# Maximum zone-centre phonon frequency without LO shift, volume per atom and elastic constant C13 across crystals of space group P3m1

Table of maximum zone-centre phonon frequency without LO shift, volume per atom and elastic constant C13 for 9 crystals of space group P3m1. The calculations were done in UPET 0.3.1 with PET-OMat-S.

```
crystal      max. phonon at Γ, no LO shift (cm⁻¹)  volume per atom (Å³)  C13 (GPa)
HfNb2CN2                                    597.2                11.460     212.08
TaNb3Mo2C3                                  630.1                13.654     149.84
GaBN2                                      1033.4                 8.806      98.65
Al2Co5Cu                                    367.3                11.758      92.74
Al3CoAg                                     344.6                15.601      65.02
VSiSnC                                      803.5                17.835      44.82
Zn5Hg3Te8                                   179.1                32.215      21.79
MgZn2Hg3Te6                                 260.0                34.066      20.21
CdSn2Te2Se                                  143.6                30.091      15.31
```

Elastic constant C13 and volume per atom tend to move in opposite directions here: where the elastic constant C13 is higher, the volume per atom is mostly smaller. HfNb2CN2 and GaBN2 don't fit this. The elastic constant C13 of HfNb2CN2 is higher (212.08 GPa vs. 98.65 GPa), but its volume per atom of 11.460 Å³ is larger than the 8.806 Å³ of GaBN2.